Using GPAW with PBEsol, I obtained band gaps for 9 crystals that contain germanium. These are listed in the table. I took the crystal structures from a previous relaxation with PBE. The mean atomic mass is given by the formula and was not part of the calculations.

| crystal | structure | band gap (eV) | mean atomic mass (u) |
|---|---|---|---|
| Si5Ge | Imm2 | 0.55 | 36 |
| Si3Ge4Pb | Amm2 | 0.00 | 73 |
| Si6Ge4SnC | Cm | 0.00 | 49 |
| Si2Ge | P3m1 | 0.47 | 43 |
| Zn2Fe3RuGe2 | I4mm | 0.00 | 68 |
| CaSiGe2S5 | Cm | 0.48 | 42 |
| Ge2SnTe3 | C2/m | 0.30 | 108 |
| Ti2GeO6 | C222 | 3.66 | 29 |
| LaMnFeGe2 | I-4m2 | 0.00 | 79 |

The mean atomic mass and the band gap tend to move in opposite directions: a higher mean atomic mass usually comes with a smaller band gap. This does not hold for Ge2SnTe3 and Si6Ge4SnC. Although Ge2SnTe3 has the higher mean atomic mass (108 u against 49 u), its band gap of 0.30 eV is larger than that of Si6Ge4SnC, 0.00 eV.

Band gaps calculated with PBEsol are usually smaller than measured ones.